Calculations with HSE06 in the unnamed code gave the band gap, elastic constant C33 and elastic constant C13 of 16 crystals that contain oxygen. The table below shows the results.

| crystal | band gap (eV) | C33 (GPa) | C13 (GPa) |
|---|---|---|---|
| MgO (wurtzite) | 5.2 | 131.3 | 97.13 |
| SrO (NiAs type) | 4.5 | 239.4 | 29.42 |
| Rb2KNb3O9 (P3m1) | 4.1 | 201.7 | 32.07 |
| Rb2KTaNb2O9 (P3m1) | 4.0 | 219.3 | 37.93 |
| BaO (NiAs type) | 3.8 | 174.4 | 32.65 |
| ScAgO2 (R-3m) | 3.5 | 347.8 | 78.23 |
| ScAuO2 (R-3m) | 3.0 | 383.1 | 107.89 |
| CaPbO3 (R-3) | 2.9 | 155.8 | 72.54 |
| Zr2N2O (I4/mmm) | 2.7 | 285.6 | 128.58 |
| YScCO (P6_3mc) | 2.2 | 246.1 | 95.82 |
| BaSr2CaSb2O (I4mm) | 1.5 | 45.6 | 21.36 |
| Zn2SeO (P-4m2) | 1.5 | 98.5 | 75.69 |
| BaCa3Sb2O (I4mm) | 1.4 | 41.5 | 23.53 |
| BaSr3Sb2O (I4mm) | 1.4 | 56.9 | 21.31 |
| Ca6SiGeO2 (P4/mmm) | 0.5 | 136.8 | 27.05 |
| Sr6SiGeO2 (P4/mmm) | 0.3 | 107.8 | 22.34 |

Crystals with a higher elastic constant C33 mostly have a higher elastic constant C13 as well. SrO goes against this tendency when set beside MgO. Its elastic constant C33 is higher (239.4 GPa against 131.3 GPa). Its elastic constant C13 is lower (29.42 GPa against 97.13 GPa). The comparison of Rb2KNb3O9 with Zn2SeO also runs against the tendency. The elastic constant C33 of Rb2KNb3O9 is 201.7 GPa, and that of Zn2SeO is 98.5 GPa. The elastic constant C13 of Rb2KNb3O9, however, is lower, at 32.07 GPa compared with 75.69 GPa. Whether all of these crystals can be made is not shown by such calculations. Some of them exist only on paper.